# Calculated defect formation energy and density of states near the Fermi level across aluminium vacancies

For 10 aluminium vacancies, we calculated defect formation energy and density of states near the Fermi level with LDA as implemented in GPAW, and the results are collected below.

| crystal | crystal structure | defect | defect formation energy (eV) | DOS within 0.4 eV of the Fermi level (states/eV per atom) |
|---|---|---|---|---|
| AlAg | WC type | Al vacancy, cell of 35 atoms | 0.170 | 0.24 |
| Ti3NbAl2C2 | P3m1 | Al vacancy (next to 6 Al, 3 Nb and 3 Ti), cell of 31 atoms | 3.385 | 0.49 |
| TiNb2Al9 | C2/m | Al vacancy (site 4 of 4), cell of 23 atoms | 2.550 | 0.45 |
| Al8Co3 | C2/m | Al vacancy (site 4 of 4), cell of 32 atoms | −0.368 | 0.39 |
| TiTaAl6 | Cmmm | Al vacancy (site 3 of 3), cell of 31 atoms | 2.403 | 0.43 |
| Hf2Al3Au | R-3m | Al vacancy, cell of 23 atoms | 2.458 | 0.77 |
| AlRe2B2 | Cmmm | Al vacancy, cell of 24 atoms | 1.508 | 0.31 |
| Al6NiRu | P-6m2 | Al vacancy (next to 3 Ru), cell of 31 atoms | 1.407 | 0.30 |
| TiNbAl6 | C2/m | Al vacancy (next to 8 Al, 2 Nb and 2 Ti), cell of 23 atoms | 2.569 | 0.48 |
| Al3CoAu | P3m1 | Al vacancy (11-fold site), cell of 29 atoms | 2.353 | 0.37 |

The defect formation energy and the density of states near the Fermi level tend to go up together: where the defect formation energy is higher, the density of states near the Fermi level is mostly higher as well. The tendency does not hold for the Al vacancy in AlRe2B2 compared with the Al vacancy in Al8Co3. Although the defect formation energy of the Al vacancy in AlRe2B2 is higher, at 1.508 eV against −0.368 eV, its density of states near the Fermi level of 0.31 states/eV per atom is lower than the 0.39 states/eV per atom of the Al vacancy in Al8Co3.

Defect energies here are for neutral defects, with atoms taken from or given to the pure elements.